Density of states near the Fermi level and work function across films with (001) faces

Below you'll find density of states near the Fermi level and work function for 6 films with (001) faces. These are calculated values. I used Quantum ESPRESSO with RPBE. All crystal structures come from an earlier relaxation with PBEsol.

| crystal | crystal structure | film | DOS within 0.2 eV of the Fermi level (states/eV per atom) | work function (eV) |
|---|---|---|---|---|
| PtSi(001) | Pnma | 8.9 Å | 0.428 | 4.71 |
| Ta2C(001) | Pbcn | 10.7 Å | 0.504 | 3.44 |
| Pt(001) | fcc | 13.7 Å | 1.875 | 5.50 |
| Ti3CN2(001) | I4/mmm | 12.7 Å | 0.360 | 2.73 |
| NiSi(001) | Pnma | 8.3 Å | 0.440 | 4.30 |
| TiN(001) | rock salt | 12.6 Å | 0.357 | 2.67 |

There is a rough trend. A larger work function mostly comes with a higher density of states near the Fermi level. Compare PtSi(001) with Ta2C(001). PtSi(001) has a larger work function (4.71 eV against 3.44 eV). Its density of states near the Fermi level, though, is lower: 0.428 states/eV per atom against 0.504 states/eV per atom. The largest work function in the table belongs to Pt(001) (5.50 eV). The smallest belongs to TiN(001) (2.67 eV).